Crystals that contain tungsten: computed net spin moments per atom

For 10 crystals that contain tungsten, net spin moments per atom were calculated with LDA in VASP. The table sums up what came out. We did not relax the structures in this step. That had already been done with PBE. Unlike the other columns, mean atomic mass follows from the chemical formula alone.

| crystal | net moment per atom (μB) | mean atomic mass (u) |
|---|---|---|
| FeW3B8 (P3m1) | 0.101 | 57.8 |
| Ti3WO8 (C222) | 0.102 | 38.0 |
| VWN2 (P4/mmm) | 0.059 | 65.7 |
| CoWGe (P-62m) | 0.177 | 105.1 |
| Fe2WB3 (C2/m) | 0.269 | 54.7 |
| MnFeW2 (P4/mmm) | 0.537 | 119.6 |
| Zr3RuW2Si3 (Amm2) | 0.000 | 91.9 |
| Fe2WB3 (Amm2) | 0.386 | 54.7 |
| TiCo3Ni3W (Pmm2) | 0.000 | 73.1 |
| TiAl4W (F222) | 0.000 | 56.6 |

Crystals that contain iron (4 of them) average 0.323 μB in net spin moment per atom, compared with 0.056 μB for the remainder. There is no obvious pattern connecting mean atomic mass with net spin moment per atom in the table.